Surface energy and mean nearest-neighbour distance for a set of films that contain lutetium

Below are surface energy and mean nearest-neighbour distance for 12 films that contain lutetium, as obtained from calculations with PET-OMat-S in UPET.

```
crystal         crystal structure    film  surface energy (J/m²)  mean nearest-neighbour distance (Å)
LuRuS2(11-20)                R-3m   5.8 Å                   0.72                                2.442
La3LuO6(11-20)               P3m1   5.8 Å                   0.99                                2.213
Lu2Si2O7(110)                C2/m  16.0 Å                   0.97                                1.739
LuAlNiRe(110)               F-43m   8.9 Å                   0.89                                2.561
LuAuGe(11-20)              P6_3mc   6.7 Å                   1.16                                2.735
LuMnCoSi2(100)              I-4m2   3.9 Å                   1.83                                2.396
LuSe(110)               rock salt   9.8 Å                   0.60                                2.794
LuPO4(110)               I4_1/amd   9.6 Å                   0.90                                1.667
LuZnInNi(110)               F-43m   9.1 Å                   0.95                                2.692
LuVO4(110)               I4_1/amd   4.9 Å                   0.72                                1.814
LuZrSb(100)                I4/mmm   4.3 Å                   1.22                                3.017
LuNi2B2C(100)              I4/mmm   6.9 Å                   2.12                                1.818
```

Within this set, mean nearest-neighbour distance does not follow surface energy in any clear way. With almost equal surface energy values, 0.89 J/m² for LuAlNiRe(110) and 0.90 J/m² for LuPO4(110), the two differ clearly in mean nearest-neighbour distance: 2.561 Å against 1.667 Å. Of all entries, LuNi2B2C(100) shows the highest surface energy (2.12 J/m²) and LuSe(110) the lowest (0.60 J/m²).